Scope: 16 crystals that contain germanium. Quantities: minimum direct gaps. Method: WC, run in GPAW. Structural relaxation was done separately, with PBEsol, prior to these calculations. The mean atomic mass is not a calculated result. It follows from the chemical formula. The calculations do not address whether these crystals can all be made. Some have not been made.

| crystal | structure | mean atomic mass (u) | minimum direct gap (eV) |
|---|---|---|---|
| Li2GeO3 | Cmc2_1 | 22 | 3.772 |
| Si3GeO8 | C2/m | 24 | 3.636 |
| Mg2SiGeO6 | R3 | 25 | 4.799 |
| SiGeO4 | P6_3 | 27 | 4.490 |
| SiGe3O8 | C2/m | 31 | 2.203 |
| Ge2SiN4 | P2_1/m | 33 | 2.956 |
| Ge3SnO8 | C2/m | 39 | 1.171 |
| Ge3N4 | P31c | 39 | 2.231 |
| GeSnO4 | P6_3 | 43 | 2.579 |
| CdGeO3 | R-3c | 47 | 1.061 |
| Y2HfGeO7 | Cm | 49 | 4.409 |
| SiGe | zinc blende | 50 | 1.528 |
| HfGeO4 | I-4m2 | 53 | 3.349 |
| SiGe3 | P-4m2 | 61 | 0.591 |
| Ge3TeSeS | P3m1 | 76 | 0.353 |
| Ge3SnSe8 | P-4 | 81 | 1.319 |

The minimum direct gap is largest for Mg2SiGeO6, at 4.799 eV, and smallest for Ge3TeSeS, at 0.353 eV. As a rule, the minimum direct gap is smaller for the crystals whose mean atomic mass is higher. Compare Y2HfGeO7 and SiGe3O8. The mean atomic mass is 49 u for Y2HfGeO7 and 31 u for SiGe3O8, and the minimum direct gap is 4.409 eV for Y2HfGeO7 and 2.203 eV for SiGe3O8. The crystal with the higher mean atomic mass thus has the larger minimum direct gap, against the tendency. Likewise, HfGeO4 and Ge3SnO8 do not follow the tendency: although the mean atomic mass of HfGeO4 (53 u) is higher than that of Ge3SnO8 (39 u), the minimum direct gap of HfGeO4 (3.349 eV) is larger than that of Ge3SnO8 (1.171 eV). For the 10 crystals that contain oxygen, the mean minimum direct gap is 3.147 eV, compared with 1.496 eV for the others.